**Density, transverse speed of sound and elastic constant C12, crystals of space group P-4m2**

The table lists density, transverse speed of sound and elastic constant C12 for 14 crystals of space group P-4m2, calculated with PET-OMat-S in UPET.

```json
[
  {"crystal": "HfNbO4", "density (g/cm³)": 8.35, "transverse speed of sound (km/s)": 2.9, "C12 (GPa)": 198.25},
  {"crystal": "NbPt2Mo5", "density (g/cm³)": 12.50, "transverse speed of sound (km/s)": 2.5, "C12 (GPa)": 166.00},
  {"crystal": "Hf8N5", "density (g/cm³)": 13.33, "transverse speed of sound (km/s)": 2.7, "C12 (GPa)": 135.47},
  {"crystal": "Al2Ni3Cu3", "density (g/cm³)": 7.44, "transverse speed of sound (km/s)": 2.9, "C12 (GPa)": 112.24},
  {"crystal": "V3Fe3Co2", "density (g/cm³)": 7.68, "transverse speed of sound (km/s)": 3.2, "C12 (GPa)": 107.29},
  {"crystal": "TiNb3Co8", "density (g/cm³)": 8.80, "transverse speed of sound (km/s)": 3.5, "C12 (GPa)": 107.19},
  {"crystal": "Ti2Pt2SiGe", "density (g/cm³)": 9.29, "transverse speed of sound (km/s)": 2.6, "C12 (GPa)": 88.14},
  {"crystal": "Li12WMoN8", "density (g/cm³)": 3.60, "transverse speed of sound (km/s)": 4.5, "C12 (GPa)": 46.94},
  {"crystal": "ZnCuS2", "density (g/cm³)": 4.24, "transverse speed of sound (km/s)": 2.2, "C12 (GPa)": 46.89},
  {"crystal": "In4SbP2N", "density (g/cm³)": 5.34, "transverse speed of sound (km/s)": 2.1, "C12 (GPa)": 38.74},
  {"crystal": "Si7Sn", "density (g/cm³)": 2.97, "transverse speed of sound (km/s)": 4.1, "C12 (GPa)": 28.01},
  {"crystal": "WSnS4", "density (g/cm³)": 5.59, "transverse speed of sound (km/s)": 2.3, "C12 (GPa)": 26.25},
  {"crystal": "Zn3HgSe4", "density (g/cm³)": 5.85, "transverse speed of sound (km/s)": 2.0, "C12 (GPa)": 24.73},
  {"crystal": "Zn3CdSe4", "density (g/cm³)": 5.17, "transverse speed of sound (km/s)": 2.1, "C12 (GPa)": 24.68}
]
```

On the whole, density follows elastic constant C12: the higher the elastic constant C12, the higher the density, with exceptions. One exception: the elastic constant C12 of Li12WMoN8 is higher than that of Zn3HgSe4, 46.94 GPa against 24.73 GPa, yet its density, 3.60 g/cm³, is lower than 5.85 g/cm³.

The highest elastic constant C12 belongs to HfNbO4 (198.25 GPa), the lowest elastic constant C12 to Zn3CdSe4 (24.68 GPa). Elastic constant C12 averages 157.15 GPa over the 3 crystals that contain niobium and 61.76 GPa over the remaining ones.